Results for films that contain bismuth: mean nearest-neighbour distance and surface energy

For 7 films that contain bismuth, the mean nearest-neighbour distance and surface energy were calculated with UPET at the PET-OMat-S level. The results are given in the table.

```
crystal,crystal structure,film,mean nearest-neighbour distance (Å),surface energy (J/m²)
In2Bi(11-20),P6_3/mmc,11.0 Å,3.2036,0.296
ZnHgBiBr(11-20),P3m1,9.4 Å,2.6968,0.048
PtBi2(001),Pa-3,6.7 Å,2.7395,0.458
Bi2SeO2(101),I4/mmm,7.4 Å,2.3365,0.347
InNi2Bi(100),Pmn2_1,4.0 Å,2.5194,0.610
Sc2BiP(11-20),P6_3/mmc,7.6 Å,2.6592,1.021
SrLaBi(100),I4/mmm,7.3 Å,3.3979,0.513
```

- The extremes of the surface energy are given by Sc2BiP(11-20) with 1.021 J/m² at the upper end and by ZnHgBiBr(11-20) with 0.048 J/m² at the lower end.
- The mean nearest-neighbour distance and the surface energy appear to be unrelated within this set.
- For ZnHgBiBr(11-20) and Sc2BiP(11-20), the mean nearest-neighbour distance is nearly identical (2.6968 Å and 2.6592 Å), but the surface energy differs markedly (0.048 J/m² and 1.021 J/m²).